Computed densities of states at the Fermi level for a set of crystals that contain hafnium

Listed here are 6 crystals that contain hafnium together with their densities of states at the Fermi level, as calculated in FLEUR at the LDA level. The geometries come from an earlier relaxation with PBEsol. No calculation is needed for the mean atomic mass, which is determined by the formula.

```
crystal	structure	mean atomic mass (u)	DOS at the Fermi level (states/eV per atom)
HfTiN	Pmn2_1	80.1	0.477
HfTiGe2	P-6m2	92.9	0.799
Hf3Ti3Al2Pt	Amm2	103.1	0.991
HfMoN	Pmn2_1	96.1	0.532
HfNb3N4	Imm2	64.2	0.416
Hf3Ti3Al2Au	Amm2	103.3	0.916
```

The highest density of states at the Fermi level here belongs to Hf3Ti3Al2Pt (0.991 states/eV per atom), and the lowest to HfNb3N4 (0.416 states/eV per atom). On the whole, the mean atomic mass tends to be higher where the density of states at the Fermi level is higher.

HfTiGe2 does not follow this pattern: its density of states at the Fermi level is higher than that of HfMoN (0.799 states/eV per atom against 0.532 states/eV per atom), yet its mean atomic mass is lower (92.9 u against 96.1 u). Splitting the table, the 3 crystals that contain nitrogen give a mean density of states at the Fermi level of 0.475 states/eV per atom, while the others give 0.902 states/eV per atom.